## Calculated density and volume per atom of crystals of space group P4/mmm

PBE calculations in VASP give the density and volume per atom of the 9 crystals of space group P4/mmm listed here. The mean atomic mass needs no calculation beyond the formula.

```
crystal,density (g/cm³),volume per atom (Å³),mean atomic mass (u)
PtAs,13.41,16.7,135.0
CdTe4,5.93,34.9,124.6
ScAl2Sb2As,4.10,28.2,69.6
HfS4,4.97,20.5,61.3
NbSi,6.43,15.6,60.5
Na2Sb,2.75,33.8,55.9
Cu3O2,6.11,12.1,44.5
TaAl5N6,6.12,9.0,33.3
MgTeF6,5.16,10.7,33.2
```

- In most cases, the crystals with the larger volume per atom also have the higher mean atomic mass.
- Na2Sb and PtAs run against this: Na2Sb has the larger volume per atom (33.8 Å³ against 16.7 Å³), yet its mean atomic mass is lower (55.9 u against 135.0 u).
- The largest volume per atom in the table belongs to CdTe4, 34.9 Å³, the smallest to TaAl5N6, 9.0 Å³.